### Table: mean nearest-neighbour distance and effective hole mass of sheets that contain zirconium

We calculated mean nearest-neighbour distance and effective hole mass for 11 sheets that contain zirconium. The method was PBEsol and the program was the unnamed code. The results are collected in the table below.

| crystal | mean nearest-neighbour distance (Å) | hole mass (mₑ) |
|---|---|---|
| ZrHf2TiS8 | 2.4831 | 0.2 |
| ZrHf2Se4S2 | 2.5840 | 0.2 |
| ZrPtSn2Se4S4 | 2.5105 | 0.4 |
| Zr4BrN4Cl3 | 2.2985 | 0.4 |
| ZrTiS6 | 2.2944 | 0.4 |
| ZrSeS | 2.5892 | 0.2 |
| ZrS3 | 2.3374 | 0.5 |
| Zr8IBrN8Cl6 | 2.3074 | 0.4 |
| ZrTiSnS6 | 2.4574 | 0.4 |
| ZrTiSnSe6 | 2.5904 | 0.3 |
| Zr4IN4Cl3 | 2.3169 | 0.4 |

- The mean nearest-neighbour distance is largest for ZrTiSnSe6 (2.5904 Å) and smallest for ZrTiS6 (2.2944 Å).
- The effective hole mass and the mean nearest-neighbour distance tend to move in opposite directions. A crystal with a larger effective hole mass usually has a smaller mean nearest-neighbour distance.
- The tendency does not hold everywhere. Take ZrS3 and ZrTiS6. The effective hole mass of ZrS3 is 0.5 mₑ and that of ZrTiS6 is 0.4 mₑ, so ZrS3 has the larger effective hole mass. Even so, the mean nearest-neighbour distance of ZrS3 is larger than that of ZrTiS6, 2.3374 Å compared with 2.2944 Å.